# Poisson's ratio, transverse speed of sound and formation energy of crystals of space group P4/mmm that contain oxygen

Each row is one of 13 crystals of space group P4/mmm that contain oxygen. The columns give Poisson's ratio, transverse speed of sound and formation energy. Every value was calculated with SevenNet-l3i5, using SevenNet.

| crystal | Poisson's ratio | transverse speed of sound (km/s) | formation energy (eV/atom) |
|---|---|---|---|
| Ca2TiRuO6 | 0.318 | 4.0 | -2.380 |
| LaLuAl2O6 | 0.265 | 3.9 | -3.218 |
| Y2TiAlO6 | 0.334 | 3.8 | -3.052 |
| BaCaZr2O6 | 0.297 | 3.7 | -3.147 |
| Sr2ZrNbO6 | 0.304 | 3.6 | -2.954 |
| RbNb4O5F | 0.278 | 3.5 | -2.253 |
| CaHf2SnO6 | 0.291 | 3.3 | -2.840 |
| TaAlPb2O6 | 0.265 | 3.2 | -2.198 |
| ZrTiPb2O6 | 0.293 | 3.2 | -2.318 |
| Ca6GeSnO2 | 0.260 | 3.1 | -1.598 |
| Ba2HfPbO6 | 0.247 | 3.1 | -2.532 |
| ZrSnPb2O6 | 0.288 | 3.0 | -1.882 |
| BaTaAsO2 | 0.286 | 2.9 | -1.802 |

Ca6GeSnO2 has the highest formation energy in the table: -1.598 eV/atom. LaLuAl2O6 has the lowest: -3.218 eV/atom. The trend is negative. A higher transverse speed of sound usually comes with a lower formation energy. Ca2TiRuO6 goes against this trend. Its transverse speed of sound is higher than that of BaCaZr2O6, 4.0 km/s against 3.7 km/s. Yet its formation energy is higher, -2.380 eV/atom against -3.147 eV/atom. Another departure involves RbNb4O5F and Ba2HfPbO6. With 3.5 km/s, RbNb4O5F exceeds the 3.1 km/s of Ba2HfPbO6 in transverse speed of sound. The formation energy of RbNb4O5F still does not follow. At -2.253 eV/atom, it is higher than the -2.532 eV/atom of Ba2HfPbO6. Mean formation energy: -2.107 eV/atom for the 3 crystals that contain tin, -2.585 eV/atom for all others.